A data brief on crystals of space group Cm: volume per atom and minimum optical phonon frequency

For 14 crystals of space group Cm, the volume per atom and minimum optical phonon frequency were calculated with PBEsol, using Quantum ESPRESSO 7.5, and are listed in the table.

```
crystal     volume per atom (Å³)  min. optical phonon at Γ (cm⁻¹)
Li4VInO6                  11.501                           123.13
Al2GaInN4                 11.874                           115.24
YSc2InN4                  12.304                           121.70
SiGeN2O                   12.824                           209.47
GaBiO3                    12.898                            69.50
NbVO5                     12.976                            76.58
B4SbAs3                   14.660                           114.31
Y2HfGeO7                  14.960                            94.34
KNO2                      18.294                            93.58
Cs2IBrO6                  19.639                            50.92
Ga2SbAs2P                 23.721                            54.54
Al4SbAs3                  24.354                            57.96
In3SbAsP                  29.121                            43.83
Zn2CdHgTe4                31.105                            22.19
```

As a rule, the volume per atom is smaller where the minimum optical phonon frequency is higher, though the trend is not strict. For Y2HfGeO7 and GaBiO3, the relation is reversed. The minimum optical phonon frequency of Y2HfGeO7 is higher (94.34 cm⁻¹ against 69.50 cm⁻¹), but its volume per atom is larger (14.960 Å³ against 12.898 Å³). Of the crystals listed, 4 contain nitrogen. Their mean minimum optical phonon frequency is 135.00 cm⁻¹, compared with 70.73 cm⁻¹ for the others. Not all of these crystals have necessarily been made. Calculations like these cannot tell, and some exist only on paper.